### Point defects in crystals that contain niobium: density of states near the Fermi level and defect formation energy

This table contains calculated values of the density of states near the Fermi level and defect formation energy for 17 point defects in crystals that contain niobium. The calculations were made with PBEsol in VASP.

| crystal | crystal structure | defect | DOS within 0.4 eV of the Fermi level (states/eV per atom) | defect formation energy (eV) |
|---|---|---|---|---|
| NbW4 | I4/mmm | Nb vacancy, cell of 24 atoms | 0.59 | 4.9 |
| Ta4NbC5 | R-3m | Nb vacancy, cell of 39 atoms | 0.30 | 4.8 |
| Ti7NbN8 | C2/m | N vacancy (site 3 of 4), cell of 31 atoms | 0.42 | 2.7 |
| Nb4BP2C | P-3m1 | C-on-P antisite, cell of 32 atoms | 0.26 | 2.5 |
| TaNbCN | P3m1 | O interstitial, cell of 37 atoms | 0.45 | 0.2 |
| YNbSi4 | Amm2 | Y vacancy, cell of 29 atoms | 0.32 | 4.0 |
| HfNbCN | P-6m2 | N vacancy, cell of 31 atoms | 0.26 | 3.1 |
| YNbMo4 | F-43m | Nb-on-Y antisite, cell of 24 atoms | 0.72 | 0.2 |
| Nb3Sn | Pm-3n | Sn vacancy, cell of 31 atoms | 1.18 | 4.7 |
| Nb5Te4 | I4/m | Nb interstitial, cell of 28 atoms | 0.67 | 4.1 |
| Nb2W2C3 | I4/mmm | O interstitial, cell of 36 atoms | 0.44 | -2.5 |
| Sr2NbRuO6 | I4/m | O vacancy (4-fold site), cell of 29 atoms | 0.31 | 4.8 |
| Ti3NbC2 | Imm2 | Nb vacancy, cell of 23 atoms | 0.65 | 4.6 |
| TaNb4N5 | P-6m2 | Nb-on-Ta antisite, cell of 40 atoms | 0.12 | 0.0 |
| Nb5Se4 | I4/m | Nb vacancy (7-fold site), cell of 26 atoms | 0.46 | -1.0 |
| Hf2NbCN2 | P3m1 | Nb vacancy, cell of 23 atoms | 0.23 | 3.5 |
| NbN | WC type | Nb vacancy, cell of 35 atoms | 0.21 | 1.0 |

No clear relation between the density of states near the Fermi level and the defect formation energy is seen in this table. Among the crystals listed, the defect formation energy is highest for the Nb vacancy in NbW4 at 4.9 eV and lowest for the O interstitial in Nb2W2C3 at -2.5 eV. The energies listed are for neutral defects. Atoms are taken as exchanged with the pure elements.